This table holds density and mean nearest-neighbour distance of 8 crystals that contain tantalum. None of it is measured. I calculated everything with LDA+U in SIESTA. The mean atomic mass is not a calculated result. It follows from the formula.

| crystal | structure | density (g/cm³) | mean nearest-neighbour distance (Å) | mean atomic mass (u) |
|---|---|---|---|---|
| Ta3BiN4O4 | Cm | 8.7 | 1.957 | 72.7 |
| Ta3SbN4O4 | Cm | 8.1 | 1.936 | 65.4 |
| Ta3NbN4O4 | Cm | 8.0 | 1.933 | 63.0 |
| Ta3VN4O4 | Cm | 7.8 | 1.882 | 59.5 |
| TaSbO5 | I4mm | 5.0 | 1.885 | 54.7 |
| TaNbO5 | I4mm | 4.6 | 1.890 | 50.6 |
| TaVO5 | I4mm | 4.5 | 1.789 | 44.6 |
| MgTaVO6 | Cm | 5.8 | 1.816 | 39.1 |

Where the mean atomic mass is higher, the mean nearest-neighbour distance is mostly larger as well. Compare Ta3VN4O4 and TaNbO5. The mean atomic mass of Ta3VN4O4 is higher (59.5 u against 50.6 u), but its mean nearest-neighbour distance, 1.882 Å, is smaller than that of TaNbO5, 1.890 Å. Of all entries, Ta3BiN4O4 has the largest mean nearest-neighbour distance (1.957 Å) and TaVO5 the smallest (1.789 Å).